For 11 films with (001) faces, mean nearest-neighbour distance and ionisation energy were calculated with PBE using CP2K. The results are given below.

| crystal | crystal structure | film | mean nearest-neighbour distance (Å) | ionisation energy (eV) |
|---|---|---|---|---|
| HfSnO4(001) | P2/c | 10.6 Å | 2.06 | 6.02 |
| Cs2CdF4(001) | I4/mmm | 22.3 Å | 2.49 | 5.49 |
| TaNO(001) | P2_1/c | 7.6 Å | 1.94 | 6.98 |
| Pb3Se2S(001) | Immm | 13.0 Å | 2.87 | 4.68 |
| PbCO3(001) | Pnma | 8.6 Å | 1.55 | 5.84 |
| Hg(001) | bcc | 5.7 Å | 3.49 | 5.48 |
| HfO2(001) | I4_1/amd | 10.5 Å | 2.06 | 5.94 |
| Ba2PbO4(001) | I4/mmm | 13.4 Å | 2.36 | 3.90 |
| CaWO4(001) | I4_1/a | 5.8 Å | 1.88 | 7.57 |
| ZrHfO4(001) | – | 7 Å, O at the surface | 2.01 | 5.89 |
| PbSe(001) | rock salt | 9.2 Å | 3.01 | 4.55 |

Of all entries, Hg(001) has the largest mean nearest-neighbour distance, 3.49 Å, and PbCO3(001) the smallest, 1.55 Å. On the whole, mean nearest-neighbour distance decreases as ionisation energy increases. Entries with a higher ionisation energy mostly show a smaller mean nearest-neighbour distance. The tendency does not hold for HfSnO4(001) compared with PbCO3(001). Although the ionisation energy of HfSnO4(001) is higher (6.02 eV against 5.84 eV), its mean nearest-neighbour distance, 2.06 Å, is larger than the 1.55 Å of PbCO3(001). The ionisation energy is almost equal for Cs2CdF4(001) (5.49 eV) and Hg(001) (5.48 eV). The mean nearest-neighbour distance, however, differs clearly: 2.49 Å against 3.49 Å.